Calculated minimum direct gap, ionisation energy and electron affinity for single layers that contain oxygen

The values in the following table are the minimum direct gap, ionisation energy and electron affinity of 8 single layers that contain oxygen. I obtained them from r2SCAN calculations carried out in GPAW. Before these calculations I relaxed the crystal structures with a different method, PBE.

```
crystal    minimum direct gap (eV)  ionisation energy (eV)  electron affinity (eV)
TaNbSe2O2                    0.367                     6.2                     6.0
CuAuBr2O4                    0.867                     6.8                     6.0
CuAuCl2O4                    1.018                     7.1                     6.1
CuAuO4F2                     1.266                     7.3                     6.0
WO2                          2.068                     6.7                     5.2
GeSnO2                       2.748                     5.8                     3.1
SnO2                         3.680                     8.8                     5.6
HfO2                         5.646                     8.3                     2.8
```

The minimum direct gap ranges from 0.367 eV for TaNbSe2O2 to 5.646 eV for HfO2. Where one crystal has a larger minimum direct gap than another, its electron affinity is usually smaller. CuAuCl2O4 has a larger minimum direct gap than TaNbSe2O2 (1.018 eV against 0.367 eV), yet its electron affinity is larger: 6.1 eV against 6.0 eV. Taking only the 3 crystals that contain gold, I get a mean minimum direct gap of 1.050 eV. For the rest the mean is 2.902 eV.